### Calculated density of states near the Fermi level and defect formation energy for point defects in crystals that contain titanium

PBEsol calculations in VASP supplied the density of states near the Fermi level and defect formation energy of the 13 point defects in crystals that contain titanium in the following table.

| crystal | crystal structure | defect | DOS within 0.4 eV of the Fermi level (states/eV per atom) | defect formation energy (eV) |
|---|---|---|---|---|
| Ti2WMoSi4 | Pmm2 | Si vacancy (next to 1 Mo, 6 Si, 4 Ti and 1 W), cell of 31 atoms | 0.5 | 2.4 |
| Ti5Ge3 | P6_3/mcm | Ge-on-Ti antisite (8-fold site), cell of 32 atoms | 0.7 | 4.1 |
| TiO | P-62m | O interstitial, cell of 37 atoms | 0.2 | 2.5 |
| Zr3HfTi2N6 | Cm | Ti-on-Zr antisite (site 1 of 3), cell of 36 atoms | 0.4 | 0.1 |
| Ti3Al5Co4 | Pm | Al-on-Ti antisite (site 2 of 3), cell of 24 atoms | 0.7 | 0.7 |
| Ti3MoSi4 | Pm | Ti-on-Mo antisite, cell of 32 atoms | 0.5 | -1.1 |
| Ti8Si7Ge | C2/m | Si vacancy (site 4 of 5), cell of 31 atoms | 0.7 | 2.3 |
| Ti2AlCu | P4/mmm | Ti-on-Al antisite, cell of 32 atoms | 1.1 | 1.2 |
| ZrTiSeC | R3m | Ti-on-Zr antisite, cell of 28 atoms | 0.4 | 0.4 |
| ZrHf2TiSi4 | Pm | Hf vacancy (site 1 of 2), cell of 31 atoms | 0.4 | 3.9 |
| TiNbAlC | P-3m1 | Ti interstitial, cell of 33 atoms | 0.5 | 3.1 |
| Ti4C3N | Pm-3m | O interstitial, cell of 33 atoms | 0.3 | 2.1 |
| TiWO4 | Pnc2 | Ti-on-W antisite, cell of 24 atoms | 0.5 | -4.1 |

No crystal in the table exceeds the Ge-on-Ti antisite in Ti5Ge3 in defect formation energy (4.1 eV), and none falls below the Ti-on-W antisite in TiWO4 (-4.1 eV). Ordering the crystals by density of states near the Fermi level does not bring the defect formation energy into any recognisable order.

The defects are neutral, and their energies refer to atoms exchanged with the pure elements.